The table lists formation energy, mean nearest-neighbour distance and density for 7 crystals of space group P2/m, calculated with r2SCAN in VASP.

| crystal | formation energy (eV/atom) | mean nearest-neighbour distance (Å) | density (g/cm³) |
|---|---|---|---|
| MgZn4CdO6 | −1.71 | 2.1364 | 6.6 |
| HfPdTe2S2 | −0.71 | 2.5902 | 6.9 |
| PtSnSe4 | −0.19 | 2.5776 | 7.1 |
| Pb6Te5Se | −0.53 | 3.2071 | 8.0 |
| FeNiPdPt | −0.12 | 2.6190 | 12.8 |
| Ta3NbC2 | −0.70 | 2.1919 | 13.1 |
| Ta6CN5 | −0.95 | 2.1778 | 15.0 |

In most cases, the higher the formation energy, the larger the mean nearest-neighbour distance. Compare PtSnSe4 and HfPdTe2S2: formation energy −0.19 eV/atom against −0.71 eV/atom, mean nearest-neighbour distance 2.5776 Å against 2.5902 Å. Here the higher formation energy comes with a mean nearest-neighbour distance that is smaller. The formation energy of FeNiPdPt, −0.12 eV/atom, is the highest in the table. That of MgZn4CdO6, −1.71 eV/atom, is the lowest.